Here are formation energy, elastic constant C11 and mean nearest-neighbour distance of 11 crystals of space group R3m that contain silicon. Every number comes from a MACE-MPA-0 calculation in MACE.

| crystal | formation energy (eV/atom) | C11 (GPa) | mean nearest-neighbour distance (Å) |
|---|---|---|---|
| Si3Ge5C2 | 0.412 | 128.1 | 2.1630 |
| In4SiPb | 0.177 | 34.4 | 2.9524 |
| Ni2MoSi3 | -0.193 | 220.2 | 2.3412 |
| Li4ZnAg2Si | -0.244 | 103.4 | 2.6278 |
| HfCoSi2Ge2 | -0.296 | 162.5 | 2.4032 |
| CoPdRu2Si8 | -0.303 | 171.0 | 2.3881 |
| HfTiTa2Si4 | -0.305 | 207.0 | 2.5505 |
| HfTiV2Si4 | -0.365 | 174.1 | 2.5176 |
| TiVSiC | -0.602 | 277.0 | 2.1995 |
| TiTaSiC | -0.615 | 291.1 | 2.2820 |
| TiNbSiC | -0.655 | 281.4 | 2.2827 |

The highest elastic constant C11 in the table belongs to TiTaSiC (291.1 GPa), the lowest to In4SiPb (34.4 GPa). As formation energy goes up, elastic constant C11 mostly goes down: entries with a higher formation energy usually show a lower elastic constant C11. The tendency breaks for Ni2MoSi3 and CoPdRu2Si8. Although the formation energy of Ni2MoSi3 (-0.193 eV/atom) is higher than that of CoPdRu2Si8 (-0.303 eV/atom), the elastic constant C11 of Ni2MoSi3 (220.2 GPa) is higher than that of CoPdRu2Si8 (171.0 GPa). The substitution series TiVSiC 277.0 GPa, TiNbSiC 281.4 GPa, TiTaSiC 291.1 GPa shows elastic constant C11 rising with every step down the group. 5 of the crystals contain titanium. Their mean elastic constant C11 is 246.1 GPa, compared with 136.6 GPa for the rest.